For 10 crystals that contain chlorine, the band gaps were calculated in GPAW with PBEsol, and the table collects the results. The geometries used here came from an earlier relaxation with PBE+D3(BJ). The mean atomic mass followed directly from the chemical formula.

| crystal | band gap (eV) | mean atomic mass (u) |
|---|---|---|
| WMoP2Cl2 (P-6m2) | 0.00 | 68.77 |
| ScAuCl4 (C2/m) | 1.04 | 63.95 |
| HfCl4 (P2/c) | 3.86 | 64.06 |
| SnCl4 (P2/c) | 2.25 | 52.10 |
| HgICl (P-4m2) | 0.75 | 120.98 |
| NbPCl (P-6m2) | 0.00 | 53.11 |
| AuBiCl4 (C2/m) | 1.00 | 91.29 |
| TiBr2Cl2 (Cmmm) | 0.26 | 55.71 |
| TiCl4 (P2/c) | 2.37 | 37.93 |
| ZrCl3 (P6_3/mcm) | 0.00 | 49.39 |

We saw no clear link between the band gap and the mean atomic mass of these crystals.